**Calculated mean nearest-neighbour distance and net spin moment per atom for crystals that contain oxygen**

Here are the mean nearest-neighbour distance and net spin moment per atom for 6 crystals that contain oxygen. All values were calculated with r2SCAN+D3(BJ), using VASP.

```
crystal             mean nearest-neighbour distance (Å)  net moment per atom (μB)
MnC2O6 (P2_1/c)                                  1.3507                     0.333
CuAs2O4 (P4_2/mbc)                               1.8113                     0.143
CoO2 (CdI2 type)                                 1.8566                     0.333
MoO2 (I4_1/amd)                                  2.0061                     0.666
MoO2 (fluorite)                                  2.1298                     0.667
Nd2SeO2 (P-3m1)                                  2.4829                     1.200
```

The smallest mean nearest-neighbour distance belongs to MnC2O6, at 1.3507 Å. The largest belongs to Nd2SeO2, at 2.4829 Å. There is a general tendency for the net spin moment per atom and the mean nearest-neighbour distance to rise together, though not in every case. Compare MnC2O6 and CuAs2O4: the net spin moment per atom is larger for MnC2O6 (0.333 μB, against 0.143 μB), but the mean nearest-neighbour distance is smaller (1.3507 Å, against 1.8113 Å).